Crystals of space group C2/c that contain oxygen: band gap on the k-point mesh and maximum atomic spin moment

For 14 crystals of space group C2/c that contain oxygen, the table gives band gap on the k-point mesh and maximum atomic spin moment. The values come from r2SCAN calculations run in VASP. The calculations start from structures already relaxed with PBE+U. Zero stands for any gap under 0.1 eV. The mean atomic mass is not a calculated result. It follows from the formula.

```
crystal,gap on the k-point mesh (eV),mean atomic mass (u),max. spin moment of an atom (μB)
Li6Mn2CoO6,1.64,20,4.3
Cs3CoGe2O7,0.75,55,3.0
Ba3CrHgO6,0.38,69,2.1
BaCr2Ga2O7,0.96,41,2.9
SrCoSi2O6,1.26,30,2.7
NaVGe2O6,0.82,32,1.9
FeAgSi2O6,1.49,32,4.2
MnCrBi2O6,0.63,62,3.8
Cs3VGe2O7,1.64,54,1.8
LiCoGe2O6,0.84,31,3.1
Li2MnCrO4,1.26,23,3.7
Li3FeAs2O8,1.86,25,4.2
FeSO4F,1.98,24,4.2
Sr2CaCo2O5,0.85,41,2.5
```

Band gap on the k-point mesh ranges from 0.38 eV for Ba3CrHgO6 up to 1.98 eV for FeSO4F. As a rule, the entries with a higher mean atomic mass are those with a smaller band gap on the k-point mesh.

The trend does not hold for Cs3VGe2O7 and LiCoGe2O6. Although the mean atomic mass of Cs3VGe2O7 is higher (54 u versus 31 u), its band gap on the k-point mesh is larger (1.64 eV versus 0.84 eV). For the 3 entries that contain iron, the mean band gap on the k-point mesh comes to 1.78 eV, while the rest come to 1.00 eV. Similar mean atomic masses (55 u for Cs3CoGe2O7, 54 u for Cs3VGe2O7) do not bring similar band gaps on the k-point mesh here: 0.75 eV against 1.64 eV.